**Crystals with the antifluorite structure: lattice parameter a and density of states near the Fermi level**

For 8 crystals with the antifluorite structure, the table gives the lattice parameter a and density of states near the Fermi level as LDA calculations in GPAW yield them.

| crystal | a (Å) | DOS within 0.2 eV of the Fermi level (states/eV per atom) |
|---|---|---|
| Ge2Sn | 6.61 | 0.616 |
| In2Cu | 6.16 | 0.322 |
| Ga2Au | 6.04 | 0.298 |
| Nb2Si | 5.96 | 0.751 |
| Ta2Si | 5.95 | 0.659 |
| Rh2Sb | 5.93 | 0.402 |
| Al2Pd | 5.84 | 0.380 |
| Al2Rh | 5.78 | 0.472 |

- The lattice parameter a and the density of states near the Fermi level show no clear relation in this table.
- Ta2Si and Rh2Sb have nearly the same lattice parameter a, 5.95 Å and 5.93 Å, but their density of states near the Fermi level differs clearly: 0.659 states/eV per atom against 0.402 states/eV per atom.
- At the top of the range in lattice parameter a stands Ge2Sn with 6.61 Å. At the bottom stands Al2Rh with 5.78 Å.